For 6 crystals that contain zinc, we calculated the band gap and elastic constant C33 with r2SCAN, using GPAW. The results are collected in the table that follows. Unlike the other columns, the mean atomic mass requires no calculation of the crystal. The formula alone fixes it.

```
crystal	structure	band gap (eV)	mean atomic mass (u)	C33 (GPa)
Li2Zn	P6/mmm	0.000	26	97.10
ZnCdSe2	R3m	1.178	84	104.82
ZnBeGeSnP4	I-4	1.232	49	138.86
Zn2InCuS4	I-42m	1.209	55	102.47
CsZn4AsP2	P4/mmm	0.461	66	60.73
MgZn2S3	P3m1	2.920	42	131.76
```

There is a general tendency in the table for a higher elastic constant C33 to go along with a larger band gap. Compare Li2Zn and CsZn4AsP2: the elastic constant C33 is higher for Li2Zn (97.10 GPa, against 60.73 GPa), while the band gap is smaller (0.000 eV, against 0.461 eV). Of all the crystals in the table, ZnBeGeSnP4 has the highest elastic constant C33, at 138.86 GPa, and CsZn4AsP2 has the lowest, at 60.73 GPa.